Calculations with GPAW at the PBEsol level yielded the minimum direct gap and formation energy reported below for 17 crystals of three elements. The mean atomic mass given in the table follows from the composition alone and does not depend on the calculations.

```
crystal	minimum direct gap (eV)	formation energy (eV/atom)	mean atomic mass (u)
Pb4Te3Se (P4/mmm)	0.181	-0.39	161.32
CdPb5Se6 (C2/m)	0.580	-0.51	135.19
Mg5ZnTe6 (P31m)	2.146	-0.74	79.38
CsLaO2 (P6_3/mmc)	2.886	-2.62	75.95
SnPbS4 (I-4)	0.843	-0.14	75.69
Sr4As2O (I4/mmm)	1.169	-1.63	73.76
HfSn3O6 (P4/mmm)	1.748	-1.88	63.06
Al3InAs4 (Amm2)	1.131	-0.36	61.93
AlBiO3 (R3c)	2.889	-2.15	56.79
K2BaS2 (P-3m1)	2.808	-1.46	55.93
Sr2WO5 (C2/m)	2.836	-2.64	54.88
BaSrF4 (R-3m)	6.695	-3.89	50.16
MgCd2O3 (Cmc2_1)	0.778	-1.56	49.52
Cs2TiF6 (P-3m1)	5.038	-3.28	47.52
SiSnC2 (P-4m2)	2.002	0.34	42.70
BaMgF4 (R-3m)	5.768	-3.48	39.60
NaClO4 (Cmcm)	6.062	-0.65	20.41
```

The largest minimum direct gap in the table is found for BaSrF4, at 6.695 eV, and the smallest for Pb4Te3Se, at 0.181 eV. The minimum direct gap tends to decrease as the formation energy increases, so that crystals whose formation energy is higher mostly show a smaller minimum direct gap. This trend does not hold for every pair, however. Of SiSnC2 and MgCd2O3, SiSnC2 has the higher formation energy (0.34 eV/atom against −1.56 eV/atom), yet its minimum direct gap (2.002 eV) is larger than that of MgCd2O3 (0.778 eV). Averaged over the 3 crystals that contain fluorine, the minimum direct gap is 5.834 eV, compared with 2.004 eV for the others.